This screening covered 6 crystals of space group P4mm. Their density and volume per atom were computed with r2SCAN in VASP 6.6.1 and are collected in the table.

| crystal | density (g/cm³) | volume per atom (Å³) |
|---|---|---|
| SrCaCl3 | 2.42 | 32.1 |
| SnSe | 6.02 | 27.3 |
| VPbF3 | 5.41 | 19.4 |
| Al3Cu | 4.08 | 14.7 |
| GdN | 10.34 | 13.8 |
| GdO | 10.71 | 13.4 |

SrCaCl3 and GdO mark the lower and upper limits of the density, with 2.42 g/cm³ and 10.71 g/cm³ respectively. Crystals with a larger volume per atom tend to have a lower density, though not without exceptions.

The trend has exceptions. SnSe has a larger volume per atom than Al3Cu (27.3 Å³ against 14.7 Å³), yet its density, 6.02 g/cm³, is higher than that of Al3Cu, 4.08 g/cm³. One might expect SnSe to be less dense than Al3Cu, since its volume per atom is larger. Its atoms, however, are heavier on average (98.8 u against 36.1 u), and this outweighs the extra volume.